## Table of minimum optical phonon frequency, basal-plane Drude plasma energy and c-axis product of resistivity and mean free path for crystals of space group P3m1

The table covers 12 crystals of space group P3m1. Its columns give the minimum optical phonon frequency, basal-plane Drude plasma energy and c-axis product of resistivity and mean free path. Every value comes from a calculation with PBEsol in the unnamed plane-wave code.

```
crystal    min. optical phonon at Γ (cm⁻¹)  basal-plane Drude plasma energy (eV)  c-axis product of resistivity and mean free path (×10⁻¹⁶ Ω m²)
ZrNbCN                                 190                                   3.0                                                            14.2
NbGaN2                                 100                                   3.6                                                            15.0
ZrMoN                                  160                                   4.4                                                            14.7
WMoSiB                                 171                                   4.7                                                             8.1
ZrWN                                   135                                   4.8                                                            12.6
ZrNbSi                                 168                                   4.8                                                            19.3
HfWMoC3                                 73                                   5.4                                                             9.5
NbMoSi                                 112                                   6.1                                                             8.1
GaAuPd2Sn                               51                                   6.7                                                            19.6
CuAgRu                                  82                                   6.9                                                            10.1
In2AuPd2                                70                                   7.1                                                            17.1
InAu2Sn                                 66                                   7.3                                                             9.0
```

In minimum optical phonon frequency, ZrNbCN leads the table with 190 cm⁻¹. GaAuPd2Sn comes last with 51 cm⁻¹. The basal-plane Drude plasma energy tends to fall as the minimum optical phonon frequency rises. It is mostly lower where the minimum optical phonon frequency is higher.

ZrNbSi is an exception. Its minimum optical phonon frequency is higher than that of NbGaN2, 168 cm⁻¹ against 100 cm⁻¹. Yet its basal-plane Drude plasma energy is higher, 4.8 eV against 3.6 eV. 4 crystals in the table contain zirconium. Their mean minimum optical phonon frequency is 163 cm⁻¹. The others average 91 cm⁻¹.